**Calculated minimum optical phonon frequency, formation energy and maximum zone-centre phonon frequency without LO shift of crystals of space group R3m**

Using MACE with MACE-MPA-0, we computed minimum optical phonon frequency, formation energy and maximum zone-centre phonon frequency without LO shift for 8 crystals of space group R3m. The values follow. The mean atomic mass is not a calculated result but follows from the formula.

```
crystal     min. optical phonon at Γ (cm⁻¹)  mean atomic mass (u)  formation energy (eV/atom)  max. phonon at Γ, no LO shift (cm⁻¹)
LaLuBiAs                              91.33                   149                      -1.182                                 150.7
ZnInAuO4                            -122.67                    63                      -0.960                                 569.3
ZnAlAuO4                            -225.32                    50                      -1.471                                 530.4
CeGa3B3                              -43.69                    55                       0.144                                 997.1
AlIn4As3P2                            33.68                    77                      -0.277                                 398.4
ZrAlIn2BO6                           -66.64                    41                      -2.266                                1116.1
SnPbSeS                               25.00                   109                      -0.485                                 177.2
ZnGaAuO4                            -192.40                    57                      -1.106                                 486.8
```

Where the mean atomic mass is higher, the maximum zone-centre phonon frequency without LO shift is usually lower. Compared with ZnAlAuO4, ZnInAuO4 has a higher mean atomic mass (63 u, 50 u) and still a higher maximum zone-centre phonon frequency without LO shift (569.3 cm⁻¹, 530.4 cm⁻¹). Negative frequencies in the table denote imaginary modes, so the structure is not stable in this form.